The table below lists density, minimum optical phonon frequency, maximum zone-centre phonon frequency without LO shift and band gap for 7 crystals that contain cadmium, calculated with PBEsol in VASP.

| crystal | density (g/cm³) | min. optical phonon at Γ (cm⁻¹) | max. phonon at Γ, no LO shift (cm⁻¹) | band gap (eV) |
|---|---|---|---|---|
| Mg4CdS5 (R3m) | 2.673 | 38 | 398.3 | 2.23 |
| Mg2Cd (antifluorite) | 3.619 | 176 | 196.8 | 0.00 |
| MgZnCd2Se4 (R3m) | 4.986 | 30 | 301.5 | 0.89 |
| SrCd2P2 (P-3m1) | 5.364 | 72 | 256.8 | 0.78 |
| Cd2GeO4 (I-42d) | 5.962 | 59 | 717.4 | 1.04 |
| ZnCd3HgSe5 (Cm) | 6.114 | 23 | 208.7 | 0.18 |
| ZrCd2 (I4/mmm) | 8.549 | 96 | 156.6 | 0.00 |

Band gap and maximum zone-centre phonon frequency without LO shift tend to rise together: where band gap is larger, maximum zone-centre phonon frequency without LO shift is usually higher. Mg4CdS5 and Cd2GeO4 run against this tendency. Mg4CdS5 has the larger band gap, 2.23 eV against 1.04 eV, yet its maximum zone-centre phonon frequency without LO shift is lower: 398.3 cm⁻¹ against 717.4 cm⁻¹. Band gaps calculated with PBEsol are usually smaller than measured ones.